We calculated the density, bulk modulus, longitudinal speed of sound and transverse speed of sound for 15 crystals of three elements and collected the results in the table below. The method was SevenNet-l3i5, and the program was SevenNet 0.13.0.

```
crystal      structure  density (g/cm³)  bulk modulus (GPa)  longitudinal speed of sound (km/s)  transverse speed of sound (km/s)
CoNiSn8           C222            7.712                59.0                                3.13                               1.3
CdHg4Se5          Imm2            7.079                43.5                                2.92                               1.3
Zr2CoCu             Pm            7.419               114.6                                4.28                               1.5
PtIrW2            Pmm2           20.373               319.4                                4.40                               1.7
SnPb3Te4         Pm-3m            7.451                38.8                                3.02                               1.7
Y2InCu          P4/mmm            6.037                64.7                                3.95                               1.9
AlGaCu    half-Heusler            5.457                89.8                                4.72                               2.1
HfSi3Se8          C2/m            5.453                46.4                                3.83                               2.1
CoPdSi2         Pmc2_1            6.832               158.0                                5.59                               2.5
Al3BiO6             Pm            4.354                71.7                                5.01                               2.6
ZnCu3O4          Pm-3m            6.890               168.1                                5.81                               2.6
Co3Ni2Ru         P-3m1            9.555               236.9                                5.97                               2.8
Sc3GaN4          P-43m            3.876               148.5                                7.41                               3.5
Si8Ge3C5            Pm            3.741               125.3                                7.20                               3.7
ScNbO4            Cmmm            4.537               185.7                                8.05                               4.2
```

The bulk modulus was highest for PtIrW2 at 319.4 GPa and lowest for SnPb3Te4 at 38.8 GPa. When we sorted the crystals by bulk modulus, the longitudinal speed of sound mostly rose along with it: where the bulk modulus was higher, the longitudinal speed of sound was usually higher too. The trend breaks for PtIrW2 and Si8Ge3C5. Although the bulk modulus of PtIrW2 is higher (319.4 GPa, compared with 125.3 GPa for Si8Ge3C5), the longitudinal speed of sound of PtIrW2 is lower (4.40 km/s, compared with 7.20 km/s).